The 19 crystals of space group P-4m2 in the table come with their density of states near the Fermi level and mean nearest-neighbour distance. These are PBEsol results from VASP 6.6.1. The mean atomic mass is not a calculated result. It follows from the formula.

| crystal | DOS within 0.2 eV of the Fermi level (states/eV per atom) | mean atomic mass (u) | mean nearest-neighbour distance (Å) |
|---|---|---|---|
| AlPN2 | 0.244 | 21.5 | 1.896 |
| TiWO4 | 1.071 | 49.3 | 1.992 |
| CdCoO2 | 0.501 | 50.8 | 2.001 |
| TlCuO2 | 0.646 | 75.0 | 2.060 |
| La3Mn3Al2C2 | 0.805 | 66.0 | 2.335 |
| Ca3Hf3Si2C2 | 0.475 | 73.6 | 2.427 |
| MnCo2Ni4Pd | 1.364 | 64.2 | 2.485 |
| Fe2Co3Pd3 | 0.744 | 76.0 | 2.546 |
| GaSbAs2 | 0.488 | 85.3 | 2.550 |
| FeCoNi3Pt3 | 1.250 | 109.5 | 2.558 |
| Zr2ZnCuSi4 | 0.150 | 53.0 | 2.570 |
| HfAlTlP2 | 0.745 | 94.4 | 2.627 |
| ZrSnSe4 | 0.208 | 87.6 | 2.661 |
| Mn2CuAgSb2 | 0.545 | 87.5 | 2.698 |
| CeZn2In3Rh | 1.112 | 102.6 | 2.786 |
| Zr2GaSb3 | 0.361 | 102.9 | 2.892 |
| HfSnTe4 | 0.526 | 134.6 | 2.906 |
| Li3MgIn4 | 0.373 | 63.1 | 3.005 |
| Ba3Hf3Al2 | 1.238 | 125.2 | 3.223 |

On the whole, the mean atomic mass is higher in crystals whose mean nearest-neighbour distance is larger. An example against the trend: Li3MgIn4 has a mean nearest-neighbour distance of 3.005 Å, FeCoNi3Pt3 one of 2.558 Å. The mean atomic mass of Li3MgIn4 is 63.1 u, which is lower than 109.5 u for FeCoNi3Pt3. Another exception is Zr2ZnCuSi4 compared with TlCuO2. The larger mean nearest-neighbour distance belongs to Zr2ZnCuSi4, with 2.570 Å versus 2.060 Å for TlCuO2. The mean atomic mass of Zr2ZnCuSi4 is still lower, at 53.0 u versus 75.0 u for TlCuO2. FeCoNi3Pt3 has a mean nearest-neighbour distance of 2.558 Å and Zr2ZnCuSi4 one of 2.570 Å. Their mean atomic mass values, 109.5 u and 53.0 u, lie well apart.